UPET was used with PET-OMat-S to calculate the bulk modulus and minimum optical phonon frequency of 6 crystals that contain aluminium. The table gives the results.

| crystal | structure | bulk modulus (GPa) | min. optical phonon at Γ (cm⁻¹) |
|---|---|---|---|
| LiAl2Rh | Heusler | 118.32 | 200 |
| Al3CoPtRu | P4mm | 182.04 | 93 |
| Al3Ga2Ni5 | P4/mmm | 154.37 | 81 |
| Al7Co | C2/m | 95.51 | 70 |
| Al5Au4Sn3 | P-42m | 80.88 | 55 |
| InAlSb2 | P3m1 | 42.48 | 37 |

In minimum optical phonon frequency, LiAl2Rh leads the table with 200 cm⁻¹. InAlSb2 comes last with 37 cm⁻¹. Crystals with a higher bulk modulus mostly have a higher minimum optical phonon frequency as well. Check Al3CoPtRu and LiAl2Rh for yourself. Al3CoPtRu has the higher bulk modulus (182.04 GPa, against 118.32 GPa for LiAl2Rh), yet its minimum optical phonon frequency (93 cm⁻¹) is lower than that of LiAl2Rh (200 cm⁻¹).